### Density of states near the Fermi level, surface energy and work function in a set of films with (110) faces that contain silicon

The table lists 16 films with (110) faces that contain silicon with their density of states near the Fermi level, surface energy and work function. All values were calculated with r2SCAN in VASP.

```
crystal          crystal structure    film  DOS within 0.2 eV of the Fermi level (states/eV per atom)  surface energy (J/m²)  work function (eV)
SrSi2(110)                I4_1/amd   4.7 Å                                                      0.360                    0.7               2.898
CoNi3Si4(110)               Pmc2_1   8.5 Å                                                      0.399                    2.2               4.710
NiRu2Si2Ge(110)             P4/mmm   6.3 Å                                                      0.459                    1.1               4.886
Si3C(110)                     Imm2   9.7 Å                                                      0.149                    1.6               4.683
PtSi(110)                     Pnma   6.1 Å                                                      0.350                    1.5               4.950
WMoSi4(110)                 P4/mmm   4.5 Å                                                      0.577                    2.3               4.395
TiRu2Si(110)               Heusler  18.9 Å                                                      0.225                    2.7               4.331
Hf2Ni3Si4(110)                Cmce   7.2 Å                                                      0.453                    2.0               4.457
NiIrSiGe(110)                 Pmm2   4.5 Å                                                      0.581                    1.1               4.989
TiSi(110)                     Pnma   4.7 Å                                                      0.785                    1.9               4.419
FeSi2(110)                fluorite   5.7 Å                                                      0.657                    1.7               4.842
TiSi2(110)                    Fddd   4.1 Å                                                      0.399                    2.0               3.821
ThSi2(110)                I4_1/amd   5.8 Å                                                      0.542                    1.0               3.657
NiPdSi2(110)                  Pmm2   6.8 Å                                                      0.308                    0.9               4.822
HfTiSi2Ge2(110)               F222   6.4 Å                                                      0.414                    1.5               4.711
Zr3Si(110)                  P4_2/n   7.7 Å                                                      0.922                    1.8               3.379
```

The surface energy says little about the density of states near the Fermi level here. The two do not follow each other in any clear way.